Below are the Poisson's ratio, Young's modulus, density and mean nearest-neighbour distance for 7 crystals of space group I4/mmm that contain antimony, calculated with PBEsol as implemented in VASP.

| crystal | Poisson's ratio | Young's modulus (GPa) | density (g/cm³) | mean nearest-neighbour distance (Å) |
|---|---|---|---|---|
| Cs5Sr2Sb3 | 0.26 | 22.17 | 4.3 | 3.6776 |
| Ba2Sb | 0.24 | 39.68 | 5.4 | 3.5191 |
| Na3Sb | 0.28 | 31.31 | 3.1 | 3.2195 |
| Ca2Sb | 0.20 | 67.24 | 3.7 | 3.1734 |
| Mg2Sb | 0.36 | 42.11 | 4.1 | 2.9438 |
| Ca4Sb2O | 0.23 | 86.12 | 4.0 | 2.6584 |
| K2SrSb2O7 | 0.26 | 137.10 | 5.1 | 2.1379 |

Looking at the Young's modulus, the extremes are K2SrSb2O7 at 137.10 GPa and Cs5Sr2Sb3 at 22.17 GPa. As a rough rule in this table, the mean nearest-neighbour distance is smaller for crystals whose Young's modulus is higher, although not every pair follows it. This does not hold for Ba2Sb and Na3Sb: the Young's modulus of Ba2Sb is higher (39.68 GPa compared with 31.31 GPa), but its mean nearest-neighbour distance is larger, 3.5191 Å against 3.2195 Å.